## Computed ionisation energy, electron affinity and minimum direct gap for films with (10-10) faces that contain selenium

For 8 films with (10-10) faces that contain selenium, the ionisation energy, electron affinity and minimum direct gap were calculated with PBEsol using Quantum ESPRESSO, and the results are collected below.

```
crystal          crystal structure                     film  ionisation energy (eV)  electron affinity (eV)  minimum direct gap (eV)
Sr4Se3S(10-10)                R-3m                    6.3 Å                    4.26                    3.20                    1.229
Pb4SeS3(10-10)                R-3m                    3.6 Å                    4.50                    3.74                    0.757
Pb3SeS2(10-10)               P-3m1                   11.0 Å                    4.87                    4.11                    0.776
Cd3TeSe2(10-10)             P6_3mc                    7.6 Å                    5.33                    4.27                    1.056
Sn3Se2S(10-10)               P-3m1                    7.2 Å                    4.98                    4.35                    0.756
Cd4TeSe3(10-10)                  –  15 Å, Te at the surface                    5.08                    4.51                    0.569
CdSe(10-10)                      –  11 Å, Se at the surface                    5.66                    4.55                    1.107
Cd4Se3S(10-10)                   –   15 Å, S at the surface                    5.78                    4.75                    1.036
```

In most cases, the higher the ionisation energy, the larger the electron affinity. Exceptions exist. One is Cd3TeSe2(10-10), whose ionisation energy of 5.33 eV is higher than the 4.98 eV of Sn3Se2S(10-10), while its electron affinity of 4.27 eV is smaller than the 4.35 eV of Sn3Se2S(10-10). For the 4 crystals that contain cadmium, the mean ionisation energy comes to 5.46 eV. The other crystals average 4.65 eV.